Minimum optical phonon frequency and density of crystals of space group Imm2

This table gives minimum optical phonon frequency and density for 18 crystals of space group Imm2. Calculations done in MACE 0.3.16 at the MACE-MPA-0 level.

| crystal | min. optical phonon at Γ (cm⁻¹) | density (g/cm³) |
|---|---|---|
| YAlGaN3 | −277.5 | 5.61 |
| Ga2In3AsN4 | 32.3 | 6.35 |
| AlGaTlP3 | 57.9 | 4.77 |
| Mg2BeO3 | 213.6 | 2.82 |
| In2WB2 | 57.9 | 9.53 |
| BaSrSn | 31.3 | 4.41 |
| BaZrAu2Se4 | −71.0 | 6.15 |
| BaRu2PbO6 | 17.4 | 8.11 |
| MgHfFe2Pt2 | 42.2 | 12.45 |
| Ga2WB2 | 79.5 | 9.13 |
| AlCuAg | 123.8 | 7.46 |
| Ta2AsP | 103.2 | 11.76 |
| Al2WB2 | 85.5 | 6.93 |
| NiPtRuSi6 | 61.6 | 6.45 |
| LuGaO3 | −111.1 | 8.54 |
| Cd2ReC2 | −184.7 | 7.76 |
| V3Co2RuSi3 | 74.2 | 5.84 |
| TiAl2Ni2W | 67.8 | 8.38 |

The minimum optical phonon frequency of Mg2BeO3 is the highest here, 213.6 cm⁻¹. That of YAlGaN3 is the lowest, −277.5 cm⁻¹. Density and minimum optical phonon frequency do not follow each other here in any clear way. Minimum optical phonon frequency along one group of the periodic table: Al2WB2 85.5 cm⁻¹, Ga2WB2 79.5 cm⁻¹, In2WB2 57.9 cm⁻¹. Steady fall. A minus sign on a phonon frequency means the frequency is imaginary. In that case the structure is not stable in this form.